## Calculated Fermi velocity and density of states near the Fermi level of crystals that contain aluminium

I've put the Fermi velocity and density of states near the Fermi level of 9 crystals that contain aluminium into the table below. The figures come from PBEsol calculations run in FLEUR MaX-R8.1. I worked out the mean atomic mass from each formula, so it isn't a product of the calculations.

| crystal | structure | mean Fermi velocity (×10⁵ m/s) | mean atomic mass (u) | DOS within 0.2 eV of the Fermi level (states/eV per atom) |
|---|---|---|---|---|
| AlOs3 | Fm-3m | 2.6 | 149 | 1.045 |
| GaAlSb2 | R-3m | 9.2 | 85 | 0.521 |
| TaAlCo2 | P4/mmm | 3.8 | 81 | 0.709 |
| AlGaRu2 | P4/mmm | 4.6 | 75 | 0.848 |
| Al2CuRu | P4/mmm | 6.5 | 55 | 0.303 |
| Al2Ru | antifluorite | 7.6 | 52 | 0.417 |
| Mg2AlPd | F-43m | 10.4 | 46 | 0.250 |
| TiAl2 | fluorite | 4.1 | 34 | 0.636 |
| LiAl | WC type | 9.3 | 17 | 0.277 |

Of all the crystals here, AlOs3 has the highest density of states near the Fermi level (1.045 states/eV per atom) and Mg2AlPd the lowest (0.250 states/eV per atom). Broadly, the higher the density of states near the Fermi level, the lower the Fermi velocity, though the rule is not strict. There are exceptions, such as GaAlSb2 compared with Al2CuRu. The density of states near the Fermi level is higher for GaAlSb2, at 0.521 states/eV per atom rather than 0.303 states/eV per atom, and yet the Fermi velocity is higher, at 9.2 ×10⁵ m/s rather than 6.5 ×10⁵ m/s.